Results for point defects in crystals that contain arsenic: outward shift of the neighbours, maximum shift of a host atom and defect formation energy

For 7 point defects in crystals that contain arsenic, we calculated outward shift of the neighbours, maximum shift of a host atom and defect formation energy with PET-MAD-S 1.6 as implemented in UPET, and the results are collected below.

\begin{tabular}{lrrrrr}
\hline
crystal & crystal structure & defect & mean outward shift of neighbours (Å) & max. shift of a host atom (Å) & defect formation energy (eV) \\
\hline
Al5GaAs3N3 & P3m1 & N vacancy (site 2 of 3), cell of 47 atoms & -0.016 & 0.379 & 3.95 \\
In2AsP & Cm & In-on-As antisite (site 3 of 3), cell of 24 atoms & 0.124 & 0.194 & 2.42 \\
GaAs & Pa-3 & Ga vacancy, cell of 31 atoms & 0.029 & 0.472 & 2.34 \\
ZrAs2 & Pnma & As vacancy (8-fold site), cell of 23 atoms & -0.061 & 0.220 & 1.01 \\
GaInBAs3 & P3m1 & In-on-Ga antisite, cell of 24 atoms & 0.118 & 0.120 & 0.62 \\
Ga6InSb5As2 & R3m & Sb-on-As antisite (next to 1 Ga and 3 In), cell of 42 atoms & 0.133 & 0.139 & 0.54 \\
AlGa3Bi2As2 & P3m1 & Ga-on-Al antisite, cell of 32 atoms & 0.005 & 0.021 & 0.24 \\
\hline
\end{tabular}

The maximum shift of a host atom and the defect formation energy tend to go up together: where the maximum shift of a host atom is larger, the defect formation energy is mostly higher as well. The tendency does not hold for the Ga vacancy in GaAs and the N vacancy in Al5GaAs3N3. The maximum shift of a host atom is 0.472 Å for the Ga vacancy in GaAs and 0.379 Å for the N vacancy in Al5GaAs3N3, while the defect formation energy is 2.34 eV and 3.95 eV respectively, so the defect formation energy of the Ga vacancy in GaAs is lower. For the defect formation energy, the extremes are the N vacancy in Al5GaAs3N3 (3.95 eV) and the Ga-on-Al antisite in AlGa3Bi2As2 (0.24 eV).

Defect energies here are for neutral defects, with atoms taken from or given to the pure elements.